Computed mean nearest-neighbour distance, formation energy and density for crystals of space group P3m1

For 9 crystals of space group P3m1, the table lists the mean nearest-neighbour distance, formation energy and density as computed with PBE. I ran all calculations in Quantum ESPRESSO 7.5. Measured volumes are usually slightly smaller than those from PBE, so measured densities are usually slightly higher.

<table>
<tr><th>crystal</th><th>mean nearest-neighbour distance (Å)</th><th>formation energy (eV/atom)</th><th>density (g/cm³)</th></tr>
<tr><td>GePb2C</td><td>2.480</td><td>1.00</td><td>8.0</td></tr>
<tr><td>NiPtSi</td><td>2.341</td><td>−0.52</td><td>11.4</td></tr>
<tr><td>TiInAs2</td><td>2.550</td><td>−0.21</td><td>4.8</td></tr>
<tr><td>RbNaNbSe2</td><td>2.855</td><td>−0.62</td><td>4.2</td></tr>
<tr><td>NaAgCl2</td><td>2.823</td><td>−1.14</td><td>3.7</td></tr>
<tr><td>InAlN2</td><td>1.993</td><td>−0.53</td><td>5.3</td></tr>
<tr><td>WMo7N8</td><td>2.148</td><td>−0.41</td><td>9.9</td></tr>
<tr><td>MgZnTe2</td><td>2.715</td><td>−0.65</td><td>4.5</td></tr>
<tr><td>ZnCdO2</td><td>2.046</td><td>−1.15</td><td>6.0</td></tr>
</table>

RbNaNbSe2 shows the largest mean nearest-neighbour distance in the table, 2.855 Å, while InAlN2 shows the smallest, 1.993 Å. I observe a tendency for the mean nearest-neighbour distance to decrease as the density increases, with some exceptions. An exception: NiPtSi has a higher density than InAlN2 (11.4 g/cm³ against 5.3 g/cm³), yet its mean nearest-neighbour distance of 2.341 Å is larger than the 1.993 Å of InAlN2.